# Defect formation energy, maximum gap near the Fermi level and maximum shift of a host atom of point defects in crystals that contain aluminium

We calculated the defect formation energy, maximum gap near the Fermi level and maximum shift of a host atom of 15 point defects in crystals that contain aluminium with PBEsol, using VASP. The results are listed below.

\begin{tabular}{lrrrrr}
\hline
crystal & crystal structure & defect & defect formation energy (eV) & max. gap near the Fermi level (eV) & max. shift of a host atom (Å) \\
\hline
SrAl4O7 & C2/c & Sr interstitial, cell of 25 atoms & 2.03 & 2.5 & 1.544 \\
Y3Al2InN6 & P31m & N interstitial, cell of 37 atoms & 1.32 & 0.6 & 0.933 \\
MgAlInO4 & R3m & O interstitial, cell of 29 atoms & 1.74 & 2.1 & 0.821 \\
Al2AsP & R3m & P vacancy, −1\% biaxial strain in the (0001) plane, cell of 27 atoms & 4.20 & 0.8 & 0.580 \\
AlGa3GeO8 & Cm & O vacancy (site 4 of 8), cell of 25 atoms & 4.29 & 2.5 & 0.330 \\
ScAlGa2O6 & Cm & Li interstitial, cell of 31 atoms & 0.44 & 3.3 & 0.309 \\
Ga3AlN4 & P-43m & Al vacancy, cell of 31 atoms & 9.32 & 1.7 & 0.225 \\
GaAl3N4 & Pm-3m & N-on-Al antisite, cell of 32 atoms & 8.76 & 1.1 & 0.224 \\
AlIn3SbAs3 & R3m & As-on-In antisite, cell of 32 atoms & 1.34 & 0.2 & 0.188 \\
Al2GaInN4 & Pm & Cu interstitial, cell of 33 atoms & 4.58 & 1.5 & 0.186 \\
ScAlMgO4 & R3m & Al-on-Sc antisite, cell of 28 atoms & 2.07 & 3.6 & 0.152 \\
Al2InSb3 & Imm2 & Al-on-In antisite, cell of 30 atoms & -0.05 & 0.9 & 0.119 \\
AlGa2N3 & P3m1 & N vacancy (site 2 of 6), cell of 47 atoms & 5.69 & 2.3 & 0.088 \\
AlGa2InO6 & R3 & Ga-on-Al antisite, cell of 40 atoms & 2.92 & 2.5 & 0.066 \\
AlGaO3 & R-3 & Al-on-Ga antisite, cell of 40 atoms & -2.91 & 4.2 & 0.064 \\
\hline
\end{tabular}

The defect formation energy is highest for the Al vacancy in Ga3AlN4, at 9.32 eV, and lowest for the Al-on-Ga antisite in AlGaO3, at −2.91 eV. Knowing the defect formation energy of a crystal in this table tells little about its maximum gap near the Fermi level. All defects here are neutral, and their energies are for atoms exchanged with the pure elements.